Zinc-doped crystals: calculated distance to the site's neighbours and change in volume per atom

For 10 zinc-doped crystals, the distance to the site's neighbours and change in volume per atom were calculated with PBEsol, using the unnamed plane-wave code. The results are given in the table below.

| crystal | crystal structure | defect | mean distance to neighbours (Å) | change in volume (%) |
|---|---|---|---|---|
| CdP2 | Pna2_1 | Zn-doped, cell of 24 atoms | 2.4186 | −1.984 |
| TiNbAl2Ru4 | R-3m | Zn-doped, cell of 32 atoms | 2.6482 | −0.043 |
| InCuSe2 | I-42d | Zn-doped, cell of 40 atoms | 2.4595 | 1.115 |
| NiAs | Cmc2_1 | Zn-doped, cell of 36 atoms | 2.5389 | −0.457 |
| Tl2BiSbTe4 | P-1 | Zn-doped, cell of 32 atoms | 3.1361 | −0.369 |
| AlIn2BN4 | I-4 | Zn-doped, cell of 40 atoms | 2.1058 | −1.227 |
| MnCrAs | P4/nmm | Zn-doped, cell of 24 atoms | 2.6171 | 2.124 |
| HfMoAs4 | Cm | Zn-doped, cell of 36 atoms | 2.9126 | −0.089 |
| InAs | wurtzite | Zn-doped, cell of 48 atoms | 2.4614 | −1.345 |
| MgB4 | Pnma | Zn-doped, cell of 40 atoms | 2.0267 | 3.583 |

Knowing the change in volume per atom of a crystal in this table gives no clear indication of its distance to the site's neighbours. Among these crystals, the distance to the site's neighbours of Zn-doped Tl2BiSbTe4 is the largest, at 3.1361 Å. That of Zn-doped MgB4 is the smallest, at 2.0267 Å.